Calculated band gaps for 13 crystals that contain oxygen are tabulated here. Method: PBE, program: FLEUR. Relaxation was done separately, with PBEsol, ahead of these calculations. Only the mean atomic mass is not computed here. It is derived from the formula. Band gaps from PBE are usually smaller than measured ones.

```
crystal            band gap (eV)  mean atomic mass (u)
La4TeSeO4 (P2/m)            1.72                  82.6
GaCuTeO (P3m1)              0.00                  69.2
ZrTi2Pb3O9 (Cmmm)           2.08                  63.5
GaInO2 (R3m)                0.00                  54.1
SrZrO3 (Imma)               3.67                  45.4
LaAlO3 (Imma)               3.83                  42.8
Ga2CO (P3m1)                0.00                  41.9
Li2NbBiO6 (R3)              1.51                  41.2
ZnCuO2 (P3m1)               0.00                  40.2
ZrGeO4 (R-3m)               1.78                  38.0
ZnCr2O4 (spinel)            0.94                  33.3
ZnAlGaO4 (Imma)             3.25                  32.3
TiZnO3 (R3c)                2.89                  32.2
```

The mean atomic mass and the band gap show no clear relation in this table.